Computed change in volume per atom and density of states near the Fermi level of point defects in crystals that contain boron

Calculations with r2SCAN in VASP were carried out for 15 point defects in crystals that contain boron. The table lists the resulting change in volume per atom and density of states near the Fermi level.

```
crystal  crystal structure                      defect  change in volume (%)  DOS within 0.4 eV of the Fermi level (states/eV per atom)
B4AsN3                Pmm2  Zn-doped, cell of 32 atoms                 3.587                                                       0.03
LaB12                Fm-3m                     8.33% N                -2.925                                                       0.10
AlB2                P6/mmm  Zn-doped, cell of 24 atoms                 0.669                                                       0.12
YB4                 P4/mbm  Ga-doped, cell of 40 atoms                 4.111                                                       0.12
YB6                  Pm-3m                     16.7% C                -3.275                                                       0.23
ThTiB4                Cmmm                     12.5% C                -2.595                                                       0.24
MoB2                P6/mmm   S-doped, cell of 24 atoms                15.108                                                       0.27
BaIr2B2             I4/mmm   C-doped, cell of 25 atoms                -0.902                                                       0.28
TaB2                P6/mmm                    12.5% Nb                 0.117                                                       0.30
HfTaB2              P4/mmm  Si-doped, cell of 32 atoms                 2.231                                                       0.31
WB2               P6_3/mmc                     12.5% O                 5.116                                                       0.32
ThRu2B2               Fddd                      25% Fe                -3.639                                                       0.36
Mo5B6                 Cmmm                       10% V                -1.146                                                       0.38
TiB                   Pnma   W-doped, cell of 32 atoms                -0.591                                                       0.45
YNi4B               P6/mmm                      25% Sc                -1.513                                                       0.53
```

The change in volume per atom and the density of states near the Fermi level appeared unrelated for this set. The density of states near the Fermi level ranged from 0.03 states/eV per atom for Zn-doped B4AsN3 to 0.53 states/eV per atom for YNi4B with 25% Sc.